## Mean nearest-neighbour distance and work function of films with (100) faces

The table lists the mean nearest-neighbour distance and work function of 10 films with (100) faces, calculated with PBEsol in the unnamed code.

| crystal | crystal structure | film | mean nearest-neighbour distance (Å) | work function (eV) |
|---|---|---|---|---|
| CoCuGe2(100) | Pmn2_1 | 5.2 Å | 2.303 | 4.43 |
| YCuAuSi2(100) | – | 8 Å, Au at the surface | 2.464 | 4.42 |
| Al2NiPt(100) | I4/mmm | 4.1 Å | 2.495 | 4.85 |
| Al3Ru4Mo(100) | I4/mmm | 8.5 Å | 2.527 | 4.94 |
| NbSiAs(100) | P4/nmm | 7.0 Å | 2.557 | 4.54 |
| HfTiGa2As2(100) | C2 | 4.4 Å | 2.594 | 4.25 |
| Ta5Nb(100) | P2/m | 5.7 Å | 2.660 | 3.75 |
| Th3LaNi4(100) | – | 14 Å, La at the surface | 2.696 | 2.34 |
| BaCdAgGe2(100) | – | 9 Å, Cd at the surface | 2.741 | 3.63 |
| Hf2In5(100) | – | 10 Å, In at the surface | 2.947 | 3.84 |

Of all crystals in the table, Hf2In5(100) has the largest mean nearest-neighbour distance, at 2.947 Å. CoCuGe2(100) has the smallest, at 2.303 Å. A larger mean nearest-neighbour distance usually goes together with a smaller work function in this table. This does not hold for Al3Ru4Mo(100) and CoCuGe2(100): Al3Ru4Mo(100) has the larger mean nearest-neighbour distance of the two, 2.527 Å compared with 2.303 Å, while its work function of 4.94 eV is larger than the 4.43 eV of CoCuGe2(100). NbSiAs(100) and YCuAuSi2(100) form another exception. Although NbSiAs(100) has a larger mean nearest-neighbour distance than YCuAuSi2(100) (2.557 Å and 2.464 Å), the work function of NbSiAs(100) (4.54 eV) is larger than that of YCuAuSi2(100) (4.42 eV).